Calculations with r2SCAN+SOC in the unnamed code were carried out for 7 crystals of space group P6_3/m. The table lists the resulting volume per atom and lattice parameter c.

| crystal | volume per atom (Å³) | c (Å) |
|---|---|---|
| Si3Sb4 | 32.38 | 4.334 |
| Si3As4 | 24.78 | 3.860 |
| Nb3Te4 | 26.48 | 3.666 |
| Si3P4 | 21.50 | 3.642 |
| Nb3Se4 | 22.04 | 3.473 |
| Nb3S4 | 19.51 | 3.381 |
| Si3N4 | 10.40 | 2.906 |

The volume per atom ranged from 10.40 Å³ for Si3N4 to 32.38 Å³ for Si3Sb4. A larger lattice parameter c mostly went together with a larger volume per atom. The trend did not hold for Si3As4 compared with Nb3Te4. Although Si3As4 had the larger lattice parameter c (3.860 Å versus 3.666 Å), its volume per atom (24.78 Å³) was smaller than that of Nb3Te4 (26.48 Å³).